The table lists the density of states near the Fermi level and defect formation energy of 12 point defects in crystals that contain silicon. We calculate all values with PBEsol in ABINIT.

| crystal | crystal structure | defect | DOS within 0.4 eV of the Fermi level (states/eV per atom) | defect formation energy (eV) |
|---|---|---|---|---|
| WMoSi4 | C2/m | Si vacancy (next to 3 Mo, 5 Si and 2 W), cell of 35 atoms | 0.301 | 3.00 |
| SiC | I4/mmm | C vacancy, +2% biaxial strain in the (001) plane, cell of 31 atoms | 0.114 | 1.07 |
| Ti3MoSi8 | C222 | Si vacancy (next to 5 Si and 5 Ti), cell of 35 atoms | 0.391 | 2.59 |
| TiSi2 | Fddd | Ti vacancy, cell of 35 atoms | 0.414 | 4.13 |
| Pt2Si | P-62m | Si-on-Pt antisite (4-fold site), cell of 27 atoms | 0.257 | 4.30 |
| Si7C | Amm2 | C vacancy, cell of 31 atoms | 0.221 | 2.45 |
| WSi2 | I4/mmm | Si-on-W antisite, cell of 27 atoms | 0.231 | 5.21 |
| NbSiC2 | P3m1 | Si-on-Nb antisite, cell of 36 atoms | 0.367 | -0.49 |
| WMoSi2C4 | P3m1 | C vacancy (next to 3 Mo and 1 Si), cell of 31 atoms | 0.318 | 0.70 |
| Pt2MoSi3 | Pmc2_1 | B interstitial, cell of 25 atoms | 0.307 | 1.95 |
| Y2Pt2SiTe | R3m | Y vacancy (10-fold site), cell of 23 atoms | 0.320 | 3.63 |
| WSiC2 | P6_3mc | Si-on-C antisite (next to 1 Si and 3 W), cell of 32 atoms | 0.398 | 0.93 |

The defect formation energy and the density of states near the Fermi level show no clear relation in this table. The highest density of states near the Fermi level belongs to the Ti vacancy in TiSi2 (0.414 states/eV per atom) and the lowest density of states near the Fermi level to the C vacancy in SiC (0.114 states/eV per atom). We treat the defects as neutral and take the pure elements as the source and sink of the exchanged atoms.